Computed lattice parameter c and mean nearest-neighbour distance across crystals of space group F222 that contain silicon

For 8 crystals of space group F222 that contain silicon, lattice parameter c and mean nearest-neighbour distance were calculated with UPET 0.3.1 at the PET-MAD-S 1.6 level, and the results are collected below. As for the mean atomic mass, it is given by the formula rather than computed.

| crystal | mean atomic mass (u) | c (Å) | mean nearest-neighbour distance (Å) |
|---|---|---|---|
| ZrTiSi4 | 41.9 | 8.76 | 2.5927 |
| TiMoSi4 | 42.7 | 8.59 | 2.5201 |
| NbNiSi4 | 44.0 | 8.77 | 2.5594 |
| TiVSi2Ge2 | 50.0 | 8.55 | 2.5381 |
| HfTiSi4 | 56.4 | 8.72 | 2.5825 |
| TiNbSi2Ge2 | 57.0 | 8.69 | 2.5795 |
| ZrTaSi4 | 64.1 | 8.79 | 2.5946 |
| TiTaSi2Ge2 | 71.7 | 8.73 | 2.5704 |

As a rule, a larger lattice parameter c goes along with a larger mean nearest-neighbour distance in this table. Against this trend, NbNiSi4 has a larger lattice parameter c than HfTiSi4 (8.77 Å and 8.72 Å), but its mean nearest-neighbour distance of 2.5594 Å is smaller than the 2.5825 Å of HfTiSi4. With one element moving down its group, the lattice parameter c rises throughout: TiVSi2Ge2 8.55 Å, TiNbSi2Ge2 8.69 Å, TiTaSi2Ge2 8.73 Å. For lattice parameter c, the range runs from 8.55 Å for TiVSi2Ge2 up to 8.79 Å for ZrTaSi4.